The table below lists the electron affinity and minimum direct gap of 8 films with (010) faces, which I calculated with rev-vdW-DF2 in CP2K.

```
crystal            crystal structure                     film  electron affinity (eV)  minimum direct gap (eV)
Ru2Te3S(010)                       –   13 Å, S at the surface                     5.0                      0.4
Ru2Te3Se(010)                      –  13 Å, Se at the surface                     4.9                      0.4
YSc3Ga2In3N9(010)                  –   7 Å, Ga at the surface                     4.6                      0.4
YSc3Al2In3N9(010)                  –   7 Å, Al at the surface                     4.2                      0.9
YIn2N3(010)                     Immm                    7.2 Å                     4.2                      0.2
Si3Ge(010)                      Imm2          6.4 Å, H-capped                     3.5                      1.3
Lu2YSc3In3N9(010)                  –   7 Å, Lu at the surface                     3.2                      1.2
YScInN3(010)                       –    7 Å, Y at the surface                     3.0                      1.3
```

As a rule in this table, a larger minimum direct gap goes together with a smaller electron affinity. One pair that does not fit is Ru2Te3S(010) (minimum direct gap 0.4 eV, electron affinity 5.0 eV) and YIn2N3(010) (minimum direct gap 0.2 eV, electron affinity 4.2 eV). The minimum direct gap of Ru2Te3S(010) is larger, and still its electron affinity is larger. Taking only the 4 crystals that contain scandium, I get a mean electron affinity of 3.8 eV, against 4.4 eV for all other entries. The electron affinity ranges from 3.0 eV for YScInN3(010) to 5.0 eV for Ru2Te3S(010).